The density, maximum zone-centre phonon frequency without LO shift and volume per atom of crystals that contain lithium

For 7 crystals that contain lithium, the density, maximum zone-centre phonon frequency without LO shift and volume per atom were calculated with PBEsol using VASP 6.6.1, and the results are collected in the table below.

```
crystal     structure  density (g/cm³)  max. phonon at Γ, no LO shift (cm⁻¹)  volume per atom (Å³)
LiPt        CsCl type             13.6                                 457.0                12.301
SrLiHfBiO6      F-43m              7.0                                 830.5                13.768
Li2CuSn         F-43m              5.4                                 393.6                15.006
Li2InSn       Heusler              5.4                                 294.0                19.043
BaLi2Ga2       I4/mmm              4.2                                 315.7                23.218
NaLiZnS2        I-4m2              2.9                                 450.1                18.315
LiAsCl6           R-3              2.8                                 317.7                22.122
```

- The density ranges from 2.8 g/cm³ for LiAsCl6 to 13.6 g/cm³ for LiPt.
- In most cases, a larger volume per atom is accompanied by a lower density.
- Compared with NaLiZnS2, Li2InSn has the larger volume per atom (19.043 Å³ against 18.315 Å³) and nevertheless the higher density (5.4 g/cm³ against 2.9 g/cm³), contrary to the tendency.
- The atoms of Li2InSn have a mean mass of 61.9 u, compared with 31.9 u for NaLiZnS2. This alone explains why Li2InSn is the denser of the two despite its larger volume per atom, since density is obtained by dividing the mean atomic mass by the volume per atom.